For 10 crystals of space group P4_2/mmc, the transverse speed of sound and shear modulus were calculated with PBEsol. The program used was VASP. The table below shows the results. The mean atomic mass in the table is not a result of the calculations. It follows directly from the chemical formula.

```
crystal  mean atomic mass (u)  transverse speed of sound (km/s)  shear modulus (GPa)
NiO                     37.35                             2.958                 56.5
CuO                     39.77                             1.946                 23.4
NiS                     45.38                             2.112                 22.0
PdO                     61.21                             2.087                 36.0
AgO                     61.93                             1.204                 10.4
PdS                     69.24                             1.796                 20.2
PtS                    113.57                             1.809                 33.7
PtTe                   161.34                             1.231                 15.6
TaW3                   183.12                             2.473                113.4
ReW3                   184.43                             2.662                138.8
```

Crystals with a higher shear modulus mostly have a higher transverse speed of sound as well. This is a tendency, not a strict rule. The tendency does not hold for PtS and NiS. For PtS, the shear modulus is 33.7 GPa and the transverse speed of sound is 1.809 km/s. For NiS, they are 22.0 GPa and 2.112 km/s. So PtS has the higher shear modulus but the lower transverse speed of sound. The highest transverse speed of sound in the table belongs to NiO (2.958 km/s), and the lowest to AgO (1.204 km/s). Consider the series NiS 2.112 km/s, PdS 1.796 km/s, PtS 1.809 km/s. One element is replaced by the next one down the same group, but the transverse speed of sound does not change in one direction only.